Each row of the table belongs to one of 13 point defects in crystals that contain carbon and shows its outward shift of the neighbours, density of states near the Fermi level and maximum shift of a host atom, as GPAW 26.7.0 calculates them with PBEsol.

```
crystal     crystal structure                                               defect  mean outward shift of neighbours (Å)  DOS within 0.4 eV of the Fermi level (states/eV per atom)  max. shift of a host atom (Å)
SrHfB2C2                P-3m1                         Sr vacancy, cell of 23 atoms                                −0.001                                                       0.23                           0.02
Hf2TiC3                 P-3m1           C vacancy (next to 6 Hf), cell of 23 atoms                                 0.058                                                       0.21                           0.06
ScTaC2               P6_3/mmc                  Ta-on-Sc antisite, cell of 32 atoms                                −0.060                                                       0.29                           0.07
ZrHf3C4                  Cmmm  C vacancy (next to 4 Hf and 2 Zr), cell of 31 atoms                                 0.074                                                       0.18                           0.10
GaMo2C               P6_3/mmc                         Mo vacancy, cell of 31 atoms                                −0.101                                                       0.54                           0.10
NbWC2                   P-6m2                         Nb vacancy, cell of 31 atoms                                 0.005                                                       0.23                           0.14
Ge2PbC3                  P3m1            C vacancy (site 2 of 3), cell of 23 atoms                                 0.161                                                       0.21                           0.16
Ti3NbSi2C2               Pmm2                  Si-on-Nb antisite, cell of 32 atoms                                 0.197                                                       0.57                           0.28
Si2Ge3C                  P3m1                   Si-on-C antisite, cell of 24 atoms                                 0.275                                                       0.13                           0.31
Si2GeC                  P-4m2                          C vacancy, cell of 31 atoms                                −0.211                                                       0.29                           0.34
Si3Ge2C                  P3m1           Si vacancy (next to 1 C), cell of 23 atoms                                 0.221                                                       0.24                           0.39
Si7C                    P-43m           Si vacancy (next to 1 C), cell of 31 atoms                                 0.392                                                       0.23                           0.39
Si4Ge2SnC3               P3m1           Ge vacancy (3-fold site), cell of 29 atoms                                −0.479                                                       0.15                           0.50
```

The smallest outward shift of the neighbours belongs to the Ge vacancy in Si4Ge2SnC3 (−0.479 Å), the largest outward shift of the neighbours to the Si vacancy in Si7C (0.392 Å). The data give no clear link between the outward shift of the neighbours and the maximum shift of a host atom.